Density and elastic constant C33 of crystals that contain palladium

For 15 crystals that contain palladium, density and elastic constant C33 were calculated with SevenNet-0 using SevenNet 0.13.0. The results are tabulated below.

```
crystal      structure  density (g/cm³)  C33 (GPa)
In2NiAgPd         P3m1            9.015      151.4
Pd4SiGe          P-6m2            9.815      219.1
LiY3Zn2Pd2        R-3m            5.724       65.2
CoNi2Pd          P-6m2            9.647      374.0
NiPdGe           P-62m            9.545      162.8
Mn2FePd9        P4/mmm           10.301      125.5
Ni3PdSi2         P-3m1            7.909      281.6
ZnPdPb2O6           R3            8.678      101.3
PdRuGe          P4/nmm           10.157      272.6
Co3Pd2          I4/mmm           10.095      179.5
NiPdSiGe          Pmm2            7.947      311.7
In2Pd              R3m            8.802      123.8
InAuPd        P6_3/mmc           12.742      173.6
Mn2Fe3Ni4Pd       P4mm            8.562      255.0
Ni3Pd2Pt3         P4mm           14.530      254.4
```

The elastic constant C33 ranges from 65.2 GPa for LiY3Zn2Pd2 to 374.0 GPa for CoNi2Pd. In this set, the density does not follow the elastic constant C33 in any clear way.

The calculations do not establish that these crystals can all be made. Some have never existed outside of paper.